Calculated substitution energy, distance to the site's neighbours and change in volume per atom for chlorine-doped crystals

The table holds calculated substitution energy, distance to the site's neighbours and change in volume per atom for 6 chlorine-doped crystals. All runs used SevenNet-0 in SevenNet.

| crystal | crystal structure | defect | substitution energy (eV) | mean distance to neighbours (Å) | change in volume (%) |
|---|---|---|---|---|---|
| TaNbO5 | Pmc2_1 | Cl-doped, cell of 28 atoms | 2.32 | 2.6417 | 4.949 |
| Th3YP8 | Pm | Cl-doped, cell of 24 atoms | -1.98 | 3.1655 | 2.313 |
| MgZnO2 | C2/m | Cl-doped, cell of 32 atoms | 4.05 | 2.4003 | 4.961 |
| Li5GaTeN2 | P4/mmm | Cl-doped, cell of 36 atoms | -1.58 | 2.8802 | 0.334 |
| Zn2CdS3 | I-4m2 | Cl-doped, cell of 30 atoms | -0.18 | 2.6472 | 0.985 |
| Na2BiSbO4 | C2 | Cl-doped, cell of 32 atoms | 0.70 | 2.7678 | 10.919 |

I find the largest distance to the site's neighbours for Cl-doped Th3YP8 (3.1655 Å) and the smallest for Cl-doped MgZnO2 (2.4003 Å). As a rule, the distance to the site's neighbours is smaller where the substitution energy is higher, with some exceptions. I note an exception in Cl-doped Na2BiSbO4 and Cl-doped Zn2CdS3. The substitution energy is 0.70 eV for Cl-doped Na2BiSbO4 and -0.18 eV for Cl-doped Zn2CdS3, and the distance to the site's neighbours is 2.7678 Å and 2.6472 Å, so the distance to the site's neighbours of Cl-doped Na2BiSbO4 is larger. For the 3 entries that contain oxygen, the mean distance to the site's neighbours comes to 2.6033 Å. For the others it is 2.8976 Å.